Using VASP 6.6.1 with PBE+U, the volume per atom and formation energy were calculated for each of 11 crystals that contain oxygen, and the table records the results. Calculations of this kind did not show whether all of these crystals can be made, and some of them exist only on paper.

| crystal | structure | volume per atom (Å³) | formation energy (eV/atom) |
|---|---|---|---|
| LuNiO3 | Pnma | 10.5 | −2.55 |
| LaMn7O12 | C2/m | 10.9 | −2.26 |
| V2Mn4O9 | P-3c1 | 11.2 | −2.20 |
| Nb2V2Co2O9 | P-3c1 | 11.4 | −2.36 |
| FeCoGeO4 | Pnma | 11.7 | −1.76 |
| VTlCu6O8 | Imm2 | 12.8 | −0.72 |
| MgMn3Zn4O8 | Cm | 13.0 | −2.00 |
| KNdVO4 | Pbcm | 14.2 | −2.92 |
| Ba2NdFe3O7 | Fmmm | 14.7 | −2.48 |
| Ba2Mn3O5 | C2/m | 15.5 | −2.32 |
| SrFe2B2O7 | R32 | 15.7 | −2.50 |

The highest formation energy in the table belonged to VTlCu6O8, at −0.72 eV/atom, while KNdVO4 had the lowest formation energy, at −2.92 eV/atom. Knowing the formation energy of a crystal in this set did not tell us much about its volume per atom. A useful comparison was that of Nb2V2Co2O9 with Ba2Mn3O5. Their formation energies of −2.36 eV/atom and −2.32 eV/atom were almost equal, while their volumes per atom of 11.4 Å³ and 15.5 Å³ were not.